Below are the bulk modulus and elastic constant C33 of 7 crystals of four elements. They were calculated with UPET 0.3.1, using PET-OMat-S.

```
crystal             bulk modulus (GPa)  C33 (GPa)
HfTaCrN3 (P3m1)                 263.50     343.36
AlInCo6N2 (P4/mmm)              189.39     337.60
CoPtRuSi6 (I4mm)                156.14     199.28
ZrHfAl2Ni2 (P-62m)              133.22     153.11
Zr3HfAl2C2 (P3m1)               122.29     237.47
ZnCd4Te4Se (R3m)                 36.98      65.44
In2CuAuSn4 (P-3m1)               31.95      31.41
```

HfTaCrN3 had the highest bulk modulus in the table (263.50 GPa), and In2CuAuSn4 had the lowest bulk modulus (31.95 GPa). Crystals with a higher bulk modulus mostly had a higher elastic constant C33 as well.

Against this tendency, the elastic constant C33 of CoPtRuSi6 (199.28 GPa) was lower than that of Zr3HfAl2C2 (237.47 GPa), even though its bulk modulus was higher (156.14 GPa against 122.29 GPa). The mean bulk modulus was 173.00 GPa for the 3 crystals that contain hafnium, and 103.61 GPa for the rest.